### Mean nearest-neighbour distance and density of states near the Fermi level, calculated for crystals that contain indium

For 8 crystals that contain indium, mean nearest-neighbour distance and density of states near the Fermi level were calculated with r2SCAN in VASP 6.6.1, and the table gives the results.

```
crystal	mean nearest-neighbour distance (Å)	DOS within 0.2 eV of the Fermi level (states/eV per atom)
La3Zr3In2C2 (P-4m2)	2.59	0.5
InAuPdBi (F-43m)	3.03	0.8
InBSb2 (P-4m2)	2.49	0.1
Ga2InAsN2 (Cm)	2.07	0.0
InCuSe2 (I4_1/amd)	2.67	0.4
In5As4N (R3m)	2.50	0.1
InAuBi (half-Heusler)	2.96	0.6
InHgO2 (P6_3/mmc)	2.22	0.3
```

Where the mean nearest-neighbour distance is larger, the density of states near the Fermi level is mostly higher too. An exception is In5As4N. Its mean nearest-neighbour distance, 2.50 Å, is larger than that of InHgO2, 2.22 Å, but its density of states near the Fermi level, 0.1 states/eV per atom, is lower than the 0.3 states/eV per atom of InHgO2. At the ends of the density of states near the Fermi level range stand Ga2InAsN2, with 0.0 states/eV per atom, and InAuPdBi, with 0.8 states/eV per atom.